Calculated values of net spin moment per atom and formation energy follow for 9 crystals that contain iron. Method: PBE. Program: VASP. Unlike the other columns, mean atomic mass follows from the formula alone.

| crystal | mean atomic mass (u) | net moment per atom (μB) | formation energy (eV/atom) |
|---|---|---|---|
| TaFeP2 (Pnma) | 74.69 | 0.01 | −0.696 |
| Zr6Al16Fe7 (Fm-3m) | 47.24 | 0.05 | −0.454 |
| ScGa6Fe6 (Immm) | 61.41 | 0.83 | −0.313 |
| ScTiFeCo3 (P6_3/mmc) | 54.24 | 0.63 | −0.308 |
| V2Mn2Fe11Ge5 (R-3m) | 59.46 | 0.60 | −0.173 |
| MnFe2Pd9 (P4/mmm) | 93.70 | 1.12 | −0.149 |
| Hf13Cr6Fe7 (R-3m) | 116.28 | 0.28 | −0.091 |
| MnFe2Co7Pt2 (Pmm2) | 80.78 | 1.75 | −0.055 |
| FeCo3Ni4 (P2/m) | 58.43 | 1.25 | −0.008 |

At the top of the range in net spin moment per atom stands MnFe2Co7Pt2, with 1.75 μB. At the bottom stands TaFeP2, with 0.01 μB. The formation energy and the net spin moment per atom broadly rise together in this table. One exception: Hf13Cr6Fe7 has a higher formation energy than ScGa6Fe6, −0.091 eV/atom against −0.313 eV/atom, but a smaller net spin moment per atom, 0.28 μB against 0.83 μB. The 3 crystals that contain cobalt have a mean net spin moment per atom of 1.21 μB. The others average 0.48 μB.